The table gives effective electron mass and density for 6 crystals of 5 elements, calculated with r2SCAN in the unnamed code. The mean atomic mass is not a calculated result but follows from the formula.

| crystal | electron mass (mₑ) | density (g/cm³) | mean atomic mass (u) |
|---|---|---|---|
| Ba4ZrHfPb2O12 (I4/mmm) | 0.22 | 7.786 | 71 |
| GaInAg2TeSe3 (P1) | 0.08 | 5.699 | 96 |
| BaSr2MgSn2O8 (P-3m1) | 0.40 | 5.433 | 50 |
| Al2InB3SbAs5 (Cm) | 0.13 | 4.870 | 58 |
| BaSrCa2Ti4O12 (I4/mmm) | 0.61 | 4.810 | 34 |
| SnAs2H5CI3 (Amm2) | 0.46 | 3.298 | 56 |

The highest density is that of Ba4ZrHfPb2O12, at 7.786 g/cm³, and the lowest is that of SnAs2H5CI3, at 3.298 g/cm³. Where the density is higher, the mean atomic mass is mostly higher too.

An exception is Ba4ZrHfPb2O12. Its density, 7.786 g/cm³, is higher than that of GaInAg2TeSe3, 5.699 g/cm³, but its mean atomic mass, 71 u, is lower than the 96 u of GaInAg2TeSe3. The volume per atom of GaInAg2TeSe3, 27.9 Å³, exceeds that of Ba4ZrHfPb2O12, 15.2 Å³, enough to make GaInAg2TeSe3 the less dense of the two although its atoms are heavier.